Data for films with (100) faces: calculated work function and density of states near the Fermi level

This table collects calculated work function and density of states near the Fermi level for 6 films with (100) faces. The method throughout is PBE, and the program is VASP.

| crystal | crystal structure | film | work function (eV) | DOS within 0.2 eV of the Fermi level (states/eV per atom) |
|---|---|---|---|---|
| WO2(100) | – | 10 Å, O at the surface | 5.9 | 0.3 |
| Ta3B2(100) | – | 9 Å, Ta at the surface | 4.2 | 0.5 |
| LiSc2Ga2(100) | P4/mbm | 10.3 Å | 3.5 | 1.0 |
| Y3Ag2(100) | – | 8 Å, Ag at the surface | 3.4 | 1.3 |
| W2MoSi6(100) | Fmmm | 4.6 Å | 4.6 | 0.6 |
| AuRhPb4(100) | I422 | 10.7 Å | 3.8 | 0.6 |

- Among these crystals the work function is largest for WO2(100) and smallest for Y3Ag2(100), with values of 5.9 eV and 3.4 eV.
- As a rule, crystals with a larger work function have a lower density of states near the Fermi level, though the tendency is not strict.
- One exception is W2MoSi6(100). Its work function is larger than that of Ta3B2(100) (4.6 eV against 4.2 eV), yet its density of states near the Fermi level is higher (0.6 states/eV per atom against 0.5 states/eV per atom).